# Calculated gap between filled and empty levels and defect formation energy for tin vacancies

For this part of the report, 11 tin vacancies were calculated with PBE+D3(BJ) in GPAW 26.7.0, and their gap between filled and empty levels and defect formation energy are given in the table.

```
crystal     crystal structure                                                                              defect  gap between filled and empty levels (eV)  defect formation energy (eV)
Sn4SeS7                    Pm                                          Sn vacancy (site 3 of 4), cell of 23 atoms                                      0.84                         3.521
HfSnS4                  P-3m1                                                        Sn vacancy, cell of 23 atoms                                      0.81                         3.598
Sn2SeS3                  P3m1  Sn vacancy (next to 6 S), −1% biaxial strain in the (0001) plane, cell of 23 atoms                                      0.77                         3.549
Sn3SeS5                  P3m1                                          Sn vacancy (site 2 of 3), cell of 35 atoms                                      0.72                         3.562
ZrSnS4                   P3m1                                                        Sn vacancy, cell of 23 atoms                                      0.59                         3.895
SnSeS                    P3m1                                                        Sn vacancy, cell of 26 atoms                                      0.36                         3.259
SnS2                CdI2 type                                                        Sn vacancy, cell of 26 atoms                                      0.36                         4.541
TiSn2Se3S3               P3m1                                          Sn vacancy (site 1 of 2), cell of 35 atoms                                      0.31                         3.018
TiSnSe4                  P3m1                                                        Sn vacancy, cell of 23 atoms                                      0.04                         2.596
MgSn3O4                P2_1/m                                          Sn vacancy (site 3 of 3), cell of 31 atoms                                      0.00                         1.906
TiSn3Se8                P-3m1                                          Sn vacancy (site 2 of 2), cell of 35 atoms                                      0.00                         3.016
```

I found that a larger gap between filled and empty levels usually went together with a higher defect formation energy. This did not hold for the Sn vacancy in Sn4SeS7 and the Sn vacancy in SnS2. The gap between filled and empty levels of the Sn vacancy in Sn4SeS7 was larger, 0.84 eV against 0.36 eV, yet its defect formation energy was lower, 3.521 eV against 4.541 eV. The 8 crystals that contain sulfur had a mean gap between filled and empty levels of 0.59 eV, while the mean for the remaining crystals was 0.01 eV.

The defects were neutral, and their energies were taken for atoms exchanged with the pure elements.